**Computed band gap and net spin moment per atom: crystals of four elements**

HSE03 calculations in the unnamed code give the band gap and net spin moment per atom shown below for 8 crystals of four elements. All crystal structures had been relaxed with r2SCAN before these calculations. The mean atomic mass is taken from the formula rather than computed.

<table>
<tr><th>crystal</th><th>structure</th><th>band gap (eV)</th><th>net moment per atom (μB)</th><th>mean atomic mass (u)</th></tr>
<tr><td>HfTiMo2O8</td><td>P2/m</td><td>0.0</td><td>0.33</td><td>45.52</td></tr>
<tr><td>Sr2CaRu3O9</td><td>P4/mmm</td><td>0.0</td><td>0.41</td><td>44.17</td></tr>
<tr><td>CaFe2Si4O12</td><td>C2</td><td>3.6</td><td>0.53</td><td>24.01</td></tr>
<tr><td>LaMnPO</td><td>P4/nmm</td><td>1.7</td><td>0.00</td><td>60.21</td></tr>
<tr><td>CaMn2Si4O12</td><td>C2</td><td>2.6</td><td>0.42</td><td>23.91</td></tr>
<tr><td>Ti2CoNiO6</td><td>R3</td><td>3.3</td><td>0.50</td><td>30.94</td></tr>
<tr><td>CsLiCoF4</td><td>P4/mmm</td><td>0.0</td><td>0.00</td><td>39.25</td></tr>
<tr><td>CaCo2Si4O12</td><td>C2</td><td>2.5</td><td>0.42</td><td>24.33</td></tr>
</table>

The 4 crystals that contain calcium have a mean net spin moment per atom of 0.45 μB, the others one of 0.21 μB. Broadly, a crystal with a larger net spin moment per atom also has a larger band gap. An exception: Sr2CaRu3O9 has the larger net spin moment per atom (0.41 μB against 0.00 μB for LaMnPO) but a smaller band gap (0.0 eV against 1.7 eV).